### Results for films with (001) faces: work function and density of states near the Fermi level

We calculate the work function and density of states near the Fermi level of 20 films with (001) faces with PBE, using GPAW 26.7.0, and collect the values in the table below.

| crystal | crystal structure | film | work function (eV) | DOS within 0.2 eV of the Fermi level (states/eV per atom) |
|---|---|---|---|---|
| Ta2Au5(001) | – | 12 Å, Ta at the surface | 4.866 | 1.2 |
| LaB12(001) | Fm-3m | 11.4 Å | 4.768 | 0.2 |
| Cr3SbP2(001) | – | 9 Å, Sb at the surface | 4.645 | 0.8 |
| RhRu(001) | C2/m | 18.5 Å | 4.593 | 1.3 |
| Ni2Cu3(001) | Immm | 19.0 Å | 4.540 | 1.0 |
| AlCu2(001) | – | 11 Å, Al at the surface | 4.472 | 0.4 |
| TiC(001) | rock salt | 6.5 Å | 4.447 | 0.2 |
| Zn2Cu3(001) | Immm | 20.0 Å | 4.399 | 0.3 |
| MnGe(001) | P2_13 | 7.1 Å | 4.348 | 0.7 |
| Cu2Pt(001) | Immm | 11.9 Å | 4.345 | 0.5 |
| Ta3Si5Ge(001) | C2 | 19.9 Å | 4.269 | 0.5 |
| Ag(001) | fcc | 6.2 Å | 4.268 | 0.4 |
| AgAs2(001) | Pnnm | 9.1 Å | 4.230 | 0.4 |
| Ti2Fe(001) | – | 12 Å, Fe at the surface | 4.107 | 1.7 |
| YScSb2(001) | – | 12 Å, Y at the surface | 4.058 | 0.2 |
| AlNi(001) | Pmmn | 5.1 Å | 3.825 | 0.6 |
| YBi(001) | rock salt | 9.5 Å | 3.795 | 0.1 |
| ZrTi2N3(001) | Immm | 4.6 Å | 3.480 | 0.5 |
| CaSi(001) | – | 8 Å, Ca at the surface | 3.438 | 0.5 |
| HfN(001) | rock salt | 9.1 Å | 2.265 | 0.5 |

Ti2Fe(001) has the highest density of states near the Fermi level in the table, at 1.7 states/eV per atom, and YBi(001) the lowest, at 0.1 states/eV per atom. We find no clear link between the density of states near the Fermi level and the work function in this set.